The calculations used PBE+D3 as implemented in Quantum ESPRESSO. They were carried out for 6 crystals with the zinc-blende structure. The table gives the resulting refractive index and volume per atom.

| crystal | long-wavelength refractive index | volume per atom (Å³) |
|---|---|---|
| AlSb | 3.442 | 29.6 |
| AlAs | 3.077 | 23.0 |
| AlP | 2.851 | 20.5 |
| GaN | 2.446 | 11.6 |
| AlN | 2.146 | 10.5 |
| BN | 2.144 | 5.9 |

No crystal in the table exceeds the refractive index of AlSb, which is 3.442. None falls below that of BN, which is 2.144. The order by volume per atom and the order by refractive index are identical for every crystal in the table.

The 3 crystals that contain nitrogen have a mean refractive index of 2.245. The others have a mean of 3.123. The refractive index increases at every step of the series AlN 2.146, AlP 2.851, AlAs 3.077, AlSb 3.442. Only one element is replaced, each time by the next one down its group.